Band gap and effective hole mass for a set of crystals that contain gallium

This table holds calculated band gap and effective hole mass for 16 crystals that contain gallium. The method is r2SCAN, the program VASP. Mean atomic masses are taken from the formulas, not from the calculations. Not all of these crystals need be makeable, and calculations of this kind cannot tell. Some exist only on paper.

```
crystal        structure  band gap (eV)  mean atomic mass (u)  hole mass (mₑ)
Ga2CS               P3m1            1.5                  45.9             0.4
Al2GaSbP2           Imm2            1.1                  51.2             0.3
Ga2BAsP2           I-4m2            0.7                  47.9             0.2
AlGa5Sb6            C222            0.6                  92.2             0.1
ScAlGa2O6          P-6m2            3.2                  30.7             0.8
Ga3SbN4               Cm            0.6                  48.4             0.9
Ga4I7               R-3m            1.1                 106.1             1.1
GaInAg2Se4        P222_1            0.6                  89.5             0.2
Ga4In4As7P            Pm            0.4                  80.8             0.1
CsGaCl3            Fm-3m            2.0                  61.8             0.7
Al2GaP3            I-4m2            1.9                  36.1             0.3
Al3Ga3Sb2As3P         Cm            1.2                  65.8             0.2
Al3GaB2N6           P3m1            4.1                  21.4             0.8
Al5GaSb2P4            Cm            0.9                  47.7             0.3
GaIn5As3P3            Cm            0.6                  80.1             0.1
Al3Ga2In3N8           Pm            1.6                  42.3             0.5
```

At 4.1 eV, the band gap of Al3GaB2N6 is the largest in the table. At 0.4 eV, that of Ga4In4As7P is the smallest. Crystals with a higher mean atomic mass mostly have a smaller band gap. Exceptions exist. For Ga4I7, the mean atomic mass is 106.1 u and the band gap 1.1 eV, for Ga3SbN4 they are 48.4 u and 0.6 eV, so the mean atomic mass of Ga4I7 is higher while its band gap is larger.